For 10 films with (100) faces we computed the surface energy and work function with PBEsol in SIESTA, and the results are collected in the table.

```
crystal        crystal structure    film  surface energy (J/m²)  work function (eV)
SrCu2Sb2(100)             P4/nmm   6.8 Å                  0.814                 3.9
CoReB(100)                  Pnma  11.1 Å                  4.023                 5.2
LaAl3Cu(100)                I4mm  10.6 Å                  1.528                 3.7
TiCd(100)                 P4/nmm   5.7 Å                  1.635                 3.3
ZrAl3(100)                I4/mmm   8.0 Å                  1.941                 4.0
CuAgRu(100)                 I4mm   6.6 Å                  1.863                 4.5
V2SeS(100)                  Pmmn   8.0 Å                  1.345                 4.1
SrCdSi3(100)                I4mm   4.6 Å                  0.700                 3.8
La2InNi2(100)             P4/mbm   3.8 Å                  1.308                 1.8
FeNi4(100)                  C2/m  10.7 Å                  3.159                 4.6
```

CoReB(100) has the highest surface energy in the table, at 4.023 J/m², and SrCdSi3(100) has the lowest surface energy, at 0.700 J/m². A larger work function is usually found in the crystals with a higher surface energy, although not in every case.

Compare TiCd(100) with SrCu2Sb2(100). Although TiCd(100) has a higher surface energy (1.635 J/m² versus 0.814 J/m²), its work function is smaller (3.3 eV versus 3.9 eV). A further exception is La2InNi2(100) compared with SrCdSi3(100): La2InNi2(100) has the higher surface energy (1.308 J/m² against 0.700 J/m²), yet its work function is smaller (1.8 eV against 3.8 eV).